# Computed distance to the site's neighbours and change in volume per atom for point defects in crystals that contain indium

The table below gives distance to the site's neighbours and change in volume per atom for 11 point defects in crystals that contain indium. All values were obtained from PBE calculations carried out in Quantum ESPRESSO 7.5.

| crystal | crystal structure | defect | mean distance to neighbours (Å) | change in volume (%) |
|---|---|---|---|---|
| InMo3Se3 | P6_3/m | Cr-doped, cell of 28 atoms | 2.6280 | -0.949 |
| AlGa4In2Sb7 | R3m | 14.3% Se | 2.6899 | -0.918 |
| InN | wurtzite | Se-doped, cell of 36 atoms | 2.6049 | 4.035 |
| Sc5In2N7 | R-3m | 6.67% Ti | 2.1761 | -0.859 |
| YScInN3 | Imm2 | 16.7% C, −1% biaxial strain in the (100) plane | 2.3618 | 1.191 |
| In7Au4Sn | P-43m | Mg-doped, cell of 24 atoms | 2.8350 | -1.370 |
| Ga3In5N8 | P-4 | Sn-doped, cell of 32 atoms | 2.1070 | 2.472 |
| In2Cu2Se3S | C2 | 16.7% As | 2.5001 | -0.114 |
| In2Au | antifluorite | Pt-doped, cell of 24 atoms | 2.8134 | -1.143 |
| In | I4/mmm | 6.25% Ga | 3.3261 | -2.224 |
| Ga2InAs2P | P3m1 | 25% Si | 2.4239 | -0.677 |

As a rule, though not without exceptions, the crystals with the larger distances to the site's neighbours show the smaller changes in volume per atom. Compared with Sc5In2N7 with 6.67% Ti, Se-doped InN has a larger distance to the site's neighbours (2.6049 Å versus 2.1761 Å) but a change in volume per atom that is larger (4.035 % versus -0.859 %), contrary to the general tendency.